Calculations with PBE in VASP 6.6.1 supply the formation energies of 13 crystals that contain tungsten, which the following table sets side by side. We take the mean atomic mass straight from each formula rather than from the calculations.

```
crystal      structure  mean atomic mass (u)  formation energy (eV/atom)
HfW3C4           P-43m                    97                       0.220
Co3Ni3WMo         P3m1                    79                      -0.069
TiNb5Ru7W         Amm2                   100                      -0.211
Ta3Cr2WC6           P3                    75                       0.046
WSnO5             Amm2                    55                      -1.776
W4BSe            I-4m2                   138                       0.813
Zr4HfTi2WN8     I4/mmm                    58                      -1.489
TaFe9W2           R-3m                    88                       0.038
NbWCN              R3m                    76                      -0.355
ZrWO5             Amm2                    51                      -2.601
TiNbW3N5          P3m1                    76                      -0.629
ReWO6            Fm-3m                    58                      -1.867
AlW6              Fmmm                   161                       0.008
```

Crystals with a higher formation energy mostly have a higher mean atomic mass as well. The trend does not hold for Ta3Cr2WC6 and TiNb5Ru7W. The formation energy of Ta3Cr2WC6 (0.046 eV/atom) exceeds that of TiNb5Ru7W (-0.211 eV/atom), while the mean atomic mass of Ta3Cr2WC6 (75 u) is lower than the 100 u of TiNb5Ru7W. HfW3C4 and AlW6 break the pattern too. HfW3C4 has the higher formation energy, 0.220 eV/atom against 0.008 eV/atom, yet its mean atomic mass of 97 u is lower than the 161 u of AlW6. Among the crystals, 3 contain oxygen. Their mean formation energy is -2.081 eV/atom, against -0.163 eV/atom for all the others. The highest formation energy belongs to W4BSe (0.813 eV/atom) and the lowest to ZrWO5 (-2.601 eV/atom).